The following table gives calculated values for 6 crystals that contain tin: the volume per atom, formation energy and net spin moment per atom, obtained with PBEsol in VASP.

```
crystal,structure,volume per atom (Å³),formation energy (eV/atom),net moment per atom (μB)
Y2NiSnO6,P4/mmm,11.9,-2.139,0.05
CdCu2SnO4,P-3m1,14.5,-0.822,0.08
Ce3Sn,Cu3Au type,25.7,-0.386,0.48
ErAuSn,half-Heusler,24.6,-0.845,0.89
ZrFe2Sn2,I4/mmm,18.1,0.014,1.01
SmFeNiSn2,I-4m2,20.3,-0.292,1.60
```

The formation energy mostly follows the net spin moment per atom: crystals with a larger net spin moment per atom generally show a higher formation energy. Compare ErAuSn with CdCu2SnO4: the net spin moment per atom is larger for ErAuSn (0.89 μB) than for CdCu2SnO4 (0.08 μB), while the formation energy of ErAuSn (−0.845 eV/atom) is lower than that of CdCu2SnO4 (−0.822 eV/atom). This is an exception to the tendency. No crystal in the table has a formation energy above that of ZrFe2Sn2, which is 0.014 eV/atom, and none has one below that of Y2NiSnO6, which is −2.139 eV/atom.